### Crystals of space group P4mm: band gaps

Using GPAW and the r2SCAN method, we computed the band gaps for 9 crystals of space group P4mm, and the table gathers them in one place. Before these calculations, each structure was relaxed with another method, PBE. The mean atomic mass in the table is not a result of the calculations. It follows directly from the chemical formula.

```
crystal     band gap (eV)  mean atomic mass (u)
MnCo2Pt               0.0                 91.97
ZrHf2MoN4             0.0                 75.02
SnPbO3                1.6                 74.78
Mg2ZnCdSe4            0.5                 67.79
TiAlNiRu              0.0                 58.65
Mg2ZnCdS4             1.1                 44.33
SrTi2SnO6             1.4                 39.81
Mg2ZnCdO4             0.9                 36.30
CaV2C2                0.0                 33.20
```

The band gap does not appear to follow the mean atomic mass in any clear way for this set of crystals.